## Films with (110) faces and their calculated work function and density of states near the Fermi level

The work function and density of states near the Fermi level of 6 films with (110) faces, calculated at the r2SCAN+rVV10 level with the unnamed plane-wave code, are listed in the table. The geometries used here were obtained from an earlier relaxation with PBEsol.

| crystal | crystal structure | film | work function (eV) | DOS within 0.2 eV of the Fermi level (states/eV per atom) |
|---|---|---|---|---|
| MnCo2Si(110) | Heusler | 7.9 Å | 4.7 | 0.5 |
| FeNi(110) | P4/mmm | 8.7 Å | 4.7 | 0.7 |
| FeNi2(110) | I4/mmm | 3.5 Å | 4.8 | 0.9 |
| CoNiRuGe6(110) | Imm2 | 13.1 Å | 4.8 | 0.5 |
| NiPd(110) | P4/mmm | 5.6 Å | 4.9 | 1.2 |
| Pt(110) | fcc | 20.8 Å | 5.3 | 1.7 |

As a general tendency, crystals whose work function is larger also have a higher density of states near the Fermi level. This tendency is not followed by CoNiRuGe6(110) and FeNi(110). Although the work function of CoNiRuGe6(110) is larger (4.8 eV against 4.7 eV), its density of states near the Fermi level of 0.5 states/eV per atom is lower than the 0.7 states/eV per atom of FeNi(110).